**Computed formation energy, volume per atom and minimum direct gap of crystals that contain germanium**

We calculate the formation energy, volume per atom and minimum direct gap of 8 crystals that contain germanium with r2SCAN, using the unnamed plane-wave code, and collect the results in the table below.

| crystal | structure | formation energy (eV/atom) | volume per atom (Å³) | minimum direct gap (eV) |
|---|---|---|---|---|
| Ga2GeTe | I-42d | -0.244 | 26.5 | 0.690 |
| GeSn2N4 | P2_1/m | 0.124 | 15.2 | 0.982 |
| ZrMnIrGe | F-43m | -0.368 | 14.9 | 0.833 |
| Si4GeSn2C5 | Cm | 0.229 | 13.6 | 0.265 |
| Zn2GeO3 | P3m1 | -1.243 | 13.5 | 0.388 |
| ZrSi2Ge3N8 | Pm | -0.688 | 12.4 | 2.823 |
| Hf3GeO8 | P4/mmm | -2.996 | 10.4 | 0.606 |
| ZrSiGe2O8 | Cmm2 | -2.420 | 9.8 | 3.050 |

In this table the formation energy and the minimum direct gap show no clear relation. The 3 crystals that contain zirconium have a mean minimum direct gap of 2.235 eV, and the others have one of 0.586 eV. ZrSiGe2O8 gives the largest minimum direct gap, 3.050 eV. At the other end, Si4GeSn2C5 gives 0.265 eV.